For 8 crystals of space group P3m1 that contain bromine, we calculated the mean nearest-neighbour distance, maximum zone-centre phonon frequency without LO shift, formation energy and band gap with PBEsol, using GPAW. The results are collected in the table.

| crystal | mean nearest-neighbour distance (Å) | max. phonon at Γ, no LO shift (cm⁻¹) | formation energy (eV/atom) | band gap (eV) |
|---|---|---|---|---|
| Cd2AsBr | 2.623 | 211 | −0.31 | 0.000 |
| CuAgBr2 | 2.477 | 175 | −0.34 | 0.336 |
| Cu2BrCl | 2.321 | 245 | −0.37 | 0.476 |
| CuAgBrCl | 2.388 | 242 | −0.37 | 0.313 |
| Ag2BrCl | 2.578 | 190 | −0.38 | 0.926 |
| LiCrPBr | 2.511 | 363 | −0.64 | 0.456 |
| CsTiTlBr6 | 2.705 | 253 | −1.42 | 1.490 |
| Li2BrCl | 2.405 | 373 | −1.76 | 4.997 |

On the whole, the band gap falls as the formation energy rises: where the formation energy is higher, the band gap is mostly smaller. CuAgBr2 and CuAgBrCl go against this tendency. The formation energy is −0.34 eV/atom for CuAgBr2 and −0.37 eV/atom for CuAgBrCl, so it is higher for CuAgBr2, but the band gap of CuAgBr2 is larger: 0.336 eV compared with 0.313 eV. The band gap ranges from 0.000 eV for Cd2AsBr to 4.997 eV for Li2BrCl.